Data for crystals with the Heusler structure: lattice parameter a, Young's modulus and Poisson's ratio

The table lists the lattice parameter a, Young's modulus and Poisson's ratio of 7 crystals with the Heusler structure, calculated with LDA in CP2K 2026.2.

```json
[
  {"crystal": "LaTlHg2", "a (Å)": 7.37, "Young's modulus (GPa)": 39.30, "Poisson's ratio": 0.4026},
  {"crystal": "LaCdHg2", "a (Å)": 7.24, "Young's modulus (GPa)": 57.07, "Poisson's ratio": 0.3751},
  {"crystal": "LaZnHg2", "a (Å)": 7.13, "Young's modulus (GPa)": 14.35, "Poisson's ratio": 0.4682},
  {"crystal": "Sc2ZnCd", "a (Å)": 6.72, "Young's modulus (GPa)": 102.94, "Poisson's ratio": 0.3019},
  {"crystal": "YCu2Pb", "a (Å)": 6.56, "Young's modulus (GPa)": 91.78, "Poisson's ratio": 0.3394},
  {"crystal": "TiZnNi2", "a (Å)": 5.73, "Young's modulus (GPa)": 157.21, "Poisson's ratio": 0.3706},
  {"crystal": "ZnNi2Ge", "a (Å)": 5.67, "Young's modulus (GPa)": 108.12, "Poisson's ratio": 0.4061}
]
```

A higher Young's modulus mostly goes with a smaller lattice parameter a in these crystals. Counter to this, LaTlHg2 combines a higher Young's modulus than LaZnHg2 (39.30 GPa against 14.35 GPa) with a larger lattice parameter a (7.37 Å against 7.13 Å). The lattice parameter a is largest for LaTlHg2 and smallest for ZnNi2Ge, at 7.37 Å and 5.67 Å respectively. For the 3 members that contain lanthanum, the mean lattice parameter a is 7.25 Å. For all other members it is 6.17 Å.